Formation energy and density of states near the Fermi level for a set of crystals that contain gallium

The table below lists the formation energy and density of states near the Fermi level of 13 crystals that contain gallium, calculated with PBEsol in GPAW 26.7.0. Unlike the other columns, the mean atomic mass is not calculated but is determined by the formula alone.

```
crystal     structure  mean atomic mass (u)  formation energy (eV/atom)  DOS within 0.2 eV of the Fermi level (states/eV per atom)
GaNi2Bi        Pmc2_1                 99.02                       −0.11                                                      0.340
NbGa6W2          C222                 97.66                        0.00                                                      0.626
GaCuTe2          R-3m                 97.12                       −0.12                                                      0.574
LaGa3Rh          I4mm                 90.20                       −0.72                                                      0.608
Ga2TeS           R-3m                 74.78                       −0.31                                                      0.409
LaGaNi4         P-6m2                 73.90                       −0.42                                                      0.613
ZnGa4          P4/nbm                 68.85                        0.03                                                      0.357
Mn2GaInNi4       R-3m                 66.15                       −0.17                                                      0.662
AlGaNiPd         P4mm                 65.45                       −0.65                                                      0.366
MnGaFeAs         P2_1                 63.86                       −0.17                                                      0.669
ScGaTe2H2        Pmm2                 61.98                       −0.37                                                      0.208
TiGaNi          P-62m                 58.76                       −0.59                                                      0.652
Sr2Al5Ga3          P2                 51.93                       −0.31                                                      0.237
```

No clear connection between the mean atomic mass and the density of states near the Fermi level can be discerned in these data. A similar mean atomic mass, 99.02 u for GaNi2Bi and 97.66 u for NbGa6W2, does not imply a similar density of states near the Fermi level: the values are 0.340 states/eV per atom and 0.626 states/eV per atom. Of the crystals in the table, MnGaFeAs has the highest density of states near the Fermi level (0.669 states/eV per atom) and ScGaTe2H2 the lowest (0.208 states/eV per atom).